Calculations with PBE+D2 in Quantum ESPRESSO 7.5 give the density of states near the Fermi level and Fermi velocity of the 6 crystals that contain nitrogen listed in the table below. The mean atomic mass in the table is not a result of the calculations. It follows directly from the formula.

```
crystal  structure  mean atomic mass (u)  DOS within 0.2 eV of the Fermi level (states/eV per atom)  mean Fermi velocity (×10⁵ m/s)
ZrN      rock salt                    53                                                      0.337                           10.09
MoN      rock salt                    55                                                      0.840                            6.04
CrN      rock salt                    33                                                      1.212                            2.17
TiN      rock salt                    31                                                      0.420                            7.09
MoN        WC type                    55                                                      0.535                            6.37
V2CN        P4/mmm                    32                                                      0.659                            4.51
```

A higher density of states near the Fermi level mostly goes together with a lower Fermi velocity in this table, although some crystals depart from this. Compare MoN (rock salt) with V2CN. The density of states near the Fermi level is 0.840 states/eV per atom for MoN (rock salt) and 0.659 states/eV per atom for V2CN, so that of MoN (rock salt) is higher. Even so, the Fermi velocity of MoN (rock salt), 6.04 ×10⁵ m/s, is higher than that of V2CN, 4.51 ×10⁵ m/s. The highest Fermi velocity in the table belongs to ZrN (10.09 ×10⁵ m/s), the lowest to CrN (2.17 ×10⁵ m/s).